## Computed heat capacity at 300 K and Young's modulus for crystals of space group R-3m

We report here the heat capacity at 300 K and Young's modulus of 9 crystals of space group R-3m, as calculated at the PBEsol level in VASP 6.6.1.

| crystal | isobaric heat capacity at 300 K (J/(K·mol of atoms)) | Young's modulus (GPa) |
|---|---|---|
| YSc2InN4 | 20 | 297.7 |
| NaCoO2 | 19 | 232.1 |
| Cu | 24 | 156.8 |
| LiRhO2 | 20 | 136.1 |
| Ca2NCl | 23 | 103.3 |
| LiSbTe2 | 25 | 54.3 |
| Ca2AsI | 25 | 52.4 |
| KYTe2 | 25 | 45.6 |
| K4CdBi2 | 25 | 14.2 |

A higher heat capacity at 300 K is, on the whole, accompanied by a lower Young's modulus. This tendency is not without exceptions. YSc2InN4 has a higher heat capacity at 300 K than NaCoO2 (20 J/(K·mol of atoms) against 19 J/(K·mol of atoms)), yet its Young's modulus is higher (297.7 GPa against 232.1 GPa). Values of the Young's modulus range from 14.2 GPa for K4CdBi2 to 297.7 GPa for YSc2InN4.